### Table of defect formation energy and maximum shift of a host atom for point defects in crystals that contain tellurium

Below are defect formation energy and maximum shift of a host atom for 9 point defects in crystals that contain tellurium. All numbers come from PET-MAD-S 1.6 calculations run in UPET.

| crystal | crystal structure | defect | defect formation energy (eV) | max. shift of a host atom (Å) |
|---|---|---|---|---|
| PdPtTe4 | P2_1/c | Pd-on-Pt antisite, cell of 24 atoms | −0.2 | 0.0 |
| Ge2SnTe3 | Cm | Ge vacancy (site 2 of 2), cell of 23 atoms | −0.1 | 0.3 |
| RbTlTe | Pnma | Tl interstitial, cell of 25 atoms | 1.1 | 0.4 |
| Sn3Te2Se | P-3m1 | Se interstitial, cell of 25 atoms | 1.5 | 1.0 |
| Ge2SnTe2Se | P3m1 | Te vacancy (6-fold site), cell of 23 atoms | 1.6 | 0.6 |
| Zn2TeSe | R3m | Se interstitial, +0.5% biaxial strain in the (0001) plane, cell of 29 atoms | 1.8 | 1.2 |
| CdPb4Te4S | R3m | Te-on-Pb antisite (site 2 of 4), cell of 30 atoms | 2.1 | 0.6 |
| Pb4TeSe3 | Cmmm | Se vacancy (site 2 of 2), cell of 31 atoms | 2.8 | 0.2 |
| RhTe2 | Pa-3 | Rh-on-Te antisite, cell of 24 atoms | 2.9 | 0.3 |

The maximum shift of a host atom and the defect formation energy do not follow each other in any clear way here.

For these neutral defects, energies are taken with atoms exchanged with the pure elements.